For 18 sheets that contain hafnium, we calculated ionisation energy, minimum direct gap and electron affinity with r2SCAN+rVV10 in VASP 6.6.1. The results are in the table. The structures were relaxed beforehand with PBE+D3(BJ).

```
crystal            form  ionisation energy (eV)  minimum direct gap (eV)  electron affinity (eV)
HfSn2S6        2 layers                    7.15                    1.332                     5.9
Hf2SnS6        2 layers                    6.86                    1.865                     5.5
ZrHf4S10   single layer                    6.69                    1.510                     5.2
ZrHf2S6        2 layers                    6.67                    1.905                     5.3
ZrHfS4         3 layers                    6.67                    1.312                     5.4
HfS2           3 layers                    6.65                    2.266                     5.2
HfBrN      single layer                    6.56                    2.760                     4.2
HfSn3Se8       3 layers                    6.30                    0.619                     5.8
Hf2SeS3    single layer                    6.27                    1.223                     5.1
HfSn2Se6       2 layers                    6.16                    1.129                     5.6
HfSeS          3 layers                    6.03                    1.823                     5.1
HfSe2      single layer                    5.83                    1.783                     5.0
Zr2HfSe6       2 layers                    5.83                    1.410                     5.2
ZrHfSe4        2 layers                    5.81                    0.617                     5.2
ZrHf3Se8       2 layers                    5.81                    0.669                     5.1
HfTiSe2S2  single layer                    5.70                    0.216                     5.5
Hf2TeSe3   single layer                    5.31                    0.240                     5.1
Hf3TeS5    single layer                    5.14                    0.356                     5.0
```

- Where the minimum direct gap is larger, the ionisation energy is usually higher too.
- The trend fails for HfBrN and HfSn2S6. HfBrN has the larger minimum direct gap of the two, 2.760 eV against 1.332 eV. Still, its ionisation energy is lower, at 6.56 eV against 7.15 eV.
- Across the table, the ionisation energy ranges from 5.14 eV for Hf3TeS5 to 7.15 eV for HfSn2S6.